## Computed band gaps across crystals that contain magnesium

For 12 crystals that contain magnesium, the band gaps were calculated with G0W0@LDA using ABINIT, and the results are given below. The crystal structures were relaxed beforehand with a different method, PBEsol. Values of mean atomic mass follow from each formula and are not outputs of the calculations.

\begin{tabular}{lrr}
\hline
crystal & mean atomic mass (u) & band gap (eV) \\
\hline
MgO (zinc blende) & 20 & 6.1 \\
MgO (wurtzite) & 20 & 6.0 \\
MgH2 (rutile) & 9 & 5.4 \\
MgS (rock salt) & 28 & 4.3 \\
MgTiO3 (R3m) & 24 & 3.7 \\
MgTe (wurtzite) & 76 & 3.6 \\
MgAl2C2 (P-3m1) & 20 & 2.4 \\
Mg2AsCl (P3m1) & 40 & 2.0 \\
SrMg2Bi2 (P-3m1) & 111 & 1.1 \\
Mg2Ag2CS (P4mm) & 51 & 0.7 \\
MgHgSe2 (P3m1) & 96 & 0.6 \\
Mg3Sb2 (P-3m1) & 63 & 0.4 \\
\hline
\end{tabular}

Where the band gap is larger, the mean atomic mass is usually lower. Against this tendency, MgS combines a larger band gap than MgAl2C2 (4.3 eV against 2.4 eV) with a mean atomic mass that is higher (28 u against 20 u). Another counterexample is found in SrMg2Bi2 and Mg3Sb2. With 1.1 eV, SrMg2Bi2 has a larger band gap than Mg3Sb2 with 0.4 eV, while its mean atomic mass (111 u) is higher than that of Mg3Sb2 (63 u). The band gap ranges from 0.4 eV for Mg3Sb2 to 6.1 eV for MgO (zinc blende).